# Computed volume per atom, effective electron mass, density and effective hole mass: crystals that contain aluminium

We calculated the volume per atom, effective electron mass, density and effective hole mass for 10 crystals that contain aluminium and collected the results in the table below. The method was LDA, and the program was CP2K.

```
crystal,volume per atom (Å³),electron mass (mₑ),density (g/cm³),hole mass (mₑ)
RbKAl2Cl8 (Cmmm),24.7,0.4,2.59,3.1
AlGa2In3P6 (Cm),22.2,0.1,4.34,0.2
Al2GaSb2P (Cm),25.1,0.2,4.39,0.2
Al5InSb4As2 (Cm),27.0,0.1,4.54,0.2
AlGaIn4As2P4 (C222),23.9,0.1,4.80,0.1
GaAlN2 (Pca2_1),10.7,0.3,4.85,0.6
YScAl2N4 (R-3m),10.2,0.3,4.95,0.5
YAlIn2N4 (Ama2),14.3,0.1,5.83,3.2
Sc2AlIn2N5 (R3m),10.9,0.6,6.32,0.7
LaAl2BiO6 (P4/nbm),10.5,0.5,7.85,1.0
```

Of all the crystals, LaAl2BiO6 had the highest density (7.85 g/cm³), while RbKAl2Cl8 had the lowest (2.59 g/cm³). As a rule, a larger volume per atom went along with a lower density in this table. The rule was a tendency, and it had exceptions. The trend did not hold for every pair. Al5InSb4As2 had the larger volume per atom (27.0 Å³ against 24.7 Å³), yet its density (4.54 g/cm³) was higher than that of RbKAl2Cl8 (2.59 g/cm³). Although Al5InSb4As2 had the larger volume per atom, it was the denser of the two. The reason was that its atoms were heavier on average: 73.9 u against 38.5 u for RbKAl2Cl8. Density is the mean atomic mass divided by the volume per atom, so the heavier atoms more than made up for the extra room. We found a further exception when we compared YAlIn2N4 with GaAlN2. The volume per atom of YAlIn2N4 was larger, at 14.3 Å³ against 10.7 Å³, while its density was higher, at 5.83 g/cm³ against 4.85 g/cm³. The atoms of YAlIn2N4 weighed 50.2 u on average, while those of GaAlN2 weighed 31.2 u. This difference in mass was why YAlIn2N4 was the denser crystal, even with its larger volume per atom, because density is the mean atomic mass over the volume per atom.